Here are 10 films with (100) faces with their ionisation energy, minimum direct gap and electron affinity. These values come from r2SCAN+rVV10 calculations run in the unnamed plane-wave code. The crystal structures were relaxed beforehand with PBEsol, not with the method used for these values.

| crystal | crystal structure | film | ionisation energy (eV) | minimum direct gap (eV) | electron affinity (eV) |
|---|---|---|---|---|---|
| ZrO2(100) | – | 8 Å, O at the surface | 7.7 | 4.0 | 3.61 |
| HfO2(100) | Pca2_1 | 7.8 Å | 7.5 | 4.5 | 2.99 |
| SiGeN2O(100) | P2_1 | 19.2 Å | 7.1 | 3.7 | 3.48 |
| Zr3S2O4(100) | – | 8 Å, S at the surface | 6.9 | 2.2 | 5.22 |
| NaLiAl2Se4(100) | C222_1 | 9.1 Å | 5.0 | 1.5 | 3.65 |
| AlIn2Cu3O6(100) | C2/m | 10.1 Å | 5.0 | 1.1 | 4.42 |
| Ga5Sb3AsN(100) | – | 8 Å, N at the surface | 4.9 | 1.0 | 3.95 |
| Al3Ga2Sb5(100) | C2 | 9.7 Å | 4.7 | 0.6 | 4.15 |
| Mg4ZnO5(100) | C2/m | 8.6 Å | 4.5 | 0.4 | 4.03 |
| SrYCoO4(100) | I4mm | 3.7 Å | 3.6 | 1.1 | 2.55 |

The minimum direct gap ranges from 0.4 eV for Mg4ZnO5(100) up to 4.5 eV for HfO2(100). On the whole, ionisation energy and minimum direct gap rise together here. Where the ionisation energy is higher, the minimum direct gap is usually larger as well. For Al3Ga2Sb5(100) and SrYCoO4(100), the ionisation energy is 4.7 eV and 3.6 eV, and the minimum direct gap is 0.6 eV and 1.1 eV. Here the crystal with the higher ionisation energy has the smaller minimum direct gap, against the tendency. Averaged over the 7 crystals that contain oxygen, the minimum direct gap comes to 2.4 eV, compared with 1.0 eV for the remaining ones.